## Density and density of states near the Fermi level of crystals of space group I4/mmm

Listed here are 8 crystals of space group I4/mmm together with their density and density of states near the Fermi level. The values come from r2SCAN calculations run in the unnamed plane-wave code.

```
crystal   density (g/cm³)  DOS within 0.2 eV of the Fermi level (states/eV per atom)
Pd3Pt               14.26                                                       1.97
AuPt2               20.32                                                       1.20
Pd3Mo               11.66                                                       0.71
WAs2                 9.84                                                       0.69
Mg                   1.79                                                       0.39
Zr3TiN4              6.81                                                       0.37
ThCu2Ge2             9.55                                                       0.31
Al4Ag                4.44                                                       0.30
```

Of all entries, Mg shows the lowest density, 1.79 g/cm³, while AuPt2 shows the highest, 20.32 g/cm³. Crystals with a higher density of states near the Fermi level tend to have a higher density as well. Compare Mg with ThCu2Ge2: the density of states near the Fermi level is 0.39 states/eV per atom for Mg and 0.31 states/eV per atom for ThCu2Ge2, so Mg has the higher density of states near the Fermi level. Its density, however, is lower, 1.79 g/cm³ against 9.55 g/cm³.